The table below lists distance to the site's neighbours and change in volume per atom for 13 point defects in crystals that contain zirconium. All values are calculated, using MACE-MPA-0+D3(BJ) in MACE.

\begin{tabular}{lrrrr}
\hline
crystal & crystal structure & defect & mean distance to neighbours (Å) & change in volume (\%) \\
\hline
ZrHfSnSe6 & P3m1 & In-doped, cell of 36 atoms & 2.77 & 0.90 \\
ZrSiO4 & I4\_1/amd & H-doped, cell of 36 atoms & 1.50 & -0.25 \\
Ba4Zr3O10 & I4/mmm & Na-doped, cell of 34 atoms & 2.87 & -0.75 \\
Zr2HfSeS5 & P3m1 & Br-doped, cell of 36 atoms & 2.80 & 0.79 \\
ZrSn4Se2S8 & P3m1 & 25\% Bi & 2.77 & 1.09 \\
ZrPtSi & half-Heusler & P-doped, cell of 24 atoms & 2.64 & -0.15 \\
Zr2HfSe6 & P-3m1 & 25\% Nb & 2.65 & -1.94 \\
Zr2SN2 & P6\_3/mmc & Cl-doped, cell of 30 atoms & 2.99 & 0.61 \\
ZrO2 & P4\_2/nmc & Te-doped, cell of 24 atoms & 2.07 & 3.50 \\
ZrSnSeS3 & P3m1 & N-doped, cell of 24 atoms & 2.17 & -1.73 \\
ZrHfGe2O8 & I-4 & 12.5\% Ga & 1.87 & 0.57 \\
Zr3HfO8 & P-4m2 & 12.5\% N & 2.15 & 1.69 \\
ZrTiSn2S8 & P3m1 & Ga-doped, cell of 36 atoms & 2.48 & -1.72 \\
\hline
\end{tabular}

I see no clear link between distance to the site's neighbours and change in volume per atom in this table. Compare N-doped ZrSnSeS3 and Zr3HfO8 with 12.5% N. Their distances to the site's neighbours are close, 2.17 Å and 2.15 Å. Their changes in volume per atom, -1.73 % and 1.69 %, are clearly apart. The mean distance to the site's neighbours is 2.09 Å for the 5 crystals that contain oxygen. For all others it is 2.66 Å.